# On the volume per atom and formation energy of crystals of space group R-3m

For 10 crystals of space group R-3m, volume per atom and formation energy were calculated with WC in SIESTA 5.4.2 and are tabulated below.

| crystal | volume per atom (Å³) | formation energy (eV/atom) |
|---|---|---|
| Si7C | 18.63 | 0.4320 |
| Au2BrO3 | 16.38 | 0.0810 |
| AgAu | 17.12 | -0.0394 |
| MnFeCo3Pt3 | 12.88 | -0.0822 |
| InP3 | 19.85 | -0.1113 |
| Co3Ge2S2 | 13.42 | -0.3510 |
| CoNiSi4 | 12.82 | -0.5105 |
| TiVC2 | 9.37 | -0.7918 |
| MgMn4O8 | 10.41 | -2.0191 |
| BaMn4O8 | 13.21 | -2.1629 |

- Of all entries, InP3 has the largest volume per atom, at 19.85 Å³, and TiVC2 the smallest, at 9.37 Å³.
- A larger volume per atom mostly goes with a higher formation energy.
- Compared with Au2BrO3, InP3 has a larger volume per atom (19.85 Å³, 16.38 Å³) and still a lower formation energy (-0.1113 eV/atom, 0.0810 eV/atom).
- In a further exception, the volume per atom of Co3Ge2S2 is larger than that of MnFeCo3Pt3, 13.42 Å³ against 12.88 Å³, while its formation energy is lower, -0.3510 eV/atom against -0.0822 eV/atom.